## Calculated density, effective electron mass, formation energy and mean nearest-neighbour distance for crystals of three elements

We calculated the density, effective electron mass, formation energy and mean nearest-neighbour distance of 7 crystals of three elements with PBE+D3(BJ), using VASP. The table collects the results.

| crystal | density (g/cm³) | electron mass (mₑ) | formation energy (eV/atom) | mean nearest-neighbour distance (Å) |
|---|---|---|---|---|
| MoTeSe (Pmma) | 7.6 | 0.67 | -0.46 | 2.59 |
| Hg2PbI6 (R3m) | 6.7 | 0.48 | -0.65 | 3.11 |
| HfSn2S6 (C2/m) | 5.0 | 0.71 | -0.88 | 2.56 |
| MgZnI4 (P2/m) | 5.1 | 0.55 | -1.06 | 2.86 |
| CdSnO2 (Cm) | 5.8 | 0.17 | -1.23 | 2.14 |
| YTaBr8 (P2) | 4.6 | 1.68 | -1.49 | 2.55 |
| PIF4 (P4/nmm) | 3.2 | 0.47 | -1.86 | 1.83 |

The density ranges from 3.2 g/cm³ for PIF4 up to 7.6 g/cm³ for MoTeSe. Crystals with a higher density mostly have a higher formation energy too. CdSnO2 and HfSn2S6 go against this. CdSnO2 has the higher density, 5.8 g/cm³ to 5.0 g/cm³, while its formation energy of -1.23 eV/atom is lower than the -0.88 eV/atom of HfSn2S6.